## Calculated maximum atomic spin moment and degree of spin polarisation near the Fermi level for crystals that contain vanadium

We look at 11 crystals that contain vanadium in this table. The maximum atomic spin moment and degree of spin polarisation near the Fermi level were calculated with LDA, using VASP. We did not relax the structures with the same method. That step was done with PBEsol. Unlike the other columns, the mean atomic mass depends only on the formula.

```
crystal   structure  max. spin moment of an atom (μB)  mean atomic mass (u)  degree of spin polarisation (%)
V2FeO6         C2/m                             3.424                  28.2                              100
TiVO4         I-4m2                             0.788                  27.1                               83
TiVO4          Cmmm                             0.860                  27.1                               83
VFe       CsCl type                             0.773                  53.4                               59
VSn2SbO6       Pmm2                             0.626                  50.6                               57
V2MnFe       P4/mmm                             0.476                  53.2                               33
ScZrVMn        Pmmm                             1.443                  60.5                               21
VCo2Sn      Heusler                             0.831                  71.9                                8
V4Co4N         Imm2                             0.104                  50.4                                3
KVCuN2        P-4m2                             0.128                  36.3                                3
VMnSi2         P2_1                             0.445                  40.5                                1
```

The maximum atomic spin moment spans a range from 0.104 μB for V4Co4N to 3.424 μB for V2FeO6. Compare the maximum atomic spin moment with the degree of spin polarisation near the Fermi level. On the whole, a larger maximum atomic spin moment comes with a higher degree of spin polarisation near the Fermi level. Take ScZrVMn and TiVO4 (I-4m2). The maximum atomic spin moment of ScZrVMn is larger, 1.443 μB against 0.788 μB. But its degree of spin polarisation near the Fermi level is lower, 21 % against 83 %. The 3 crystals that contain iron have a mean maximum atomic spin moment of 1.558 μB. For the others the mean is 0.653 μB.